### A table of volume per atom and density for crystals of space group P3m1

Here we look at 18 crystals of space group P3m1. Their volume per atom and density, as listed below, are results of calculations with MACE-MPA-0+D3(BJ), performed in MACE. Only the mean atomic mass is not a calculated quantity here, as it follows from the formula.

| crystal | volume per atom (Å³) | density (g/cm³) | mean atomic mass (u) |
|---|---|---|---|
| MgZnS2 | 20.9 | 3.1 | 38 |
| Al2InN3 | 12.0 | 4.9 | 35 |
| MoSeS | 18.9 | 6.1 | 69 |
| Al2SbAs | 25.5 | 4.1 | 63 |
| Ga2In2Se3S | 26.7 | 5.0 | 80 |
| NaLiS2 | 18.5 | 2.1 | 24 |
| Zn2CdSe3 | 24.8 | 5.4 | 80 |
| Al2CS | 15.2 | 2.7 | 25 |
| Al5GaN6 | 10.6 | 3.8 | 24 |
| Zn3Cd2HgTe6 | 31.8 | 6.0 | 116 |
| Bi2TeSe | 31.7 | 8.2 | 156 |
| Mg2ZnTe2S | 28.5 | 3.9 | 67 |
| In8P7N | 24.1 | 4.9 | 72 |
| MgGeN2 | 12.2 | 4.3 | 31 |
| Sn3Se4S2 | 24.6 | 5.5 | 82 |
| MgZn2Hg3S6 | 23.1 | 5.7 | 79 |
| GaIn3Se2S2 | 27.2 | 4.9 | 80 |
| HfSnSe2S2 | 23.4 | 6.1 | 87 |

Among these crystals, the volume per atom is largest for Zn3Cd2HgTe6 and smallest for Al5GaN6, with values of 31.8 Å³ and 10.6 Å³ respectively. The table suggests a connection between volume per atom and mean atomic mass. Crystals with a larger volume per atom usually show a higher mean atomic mass as well. The trend does not hold for Mg2ZnTe2S and HfSnSe2S2. Although the volume per atom of Mg2ZnTe2S is larger (28.5 Å³ compared with 23.4 Å³), its mean atomic mass of 67 u is lower than the 87 u of HfSnSe2S2.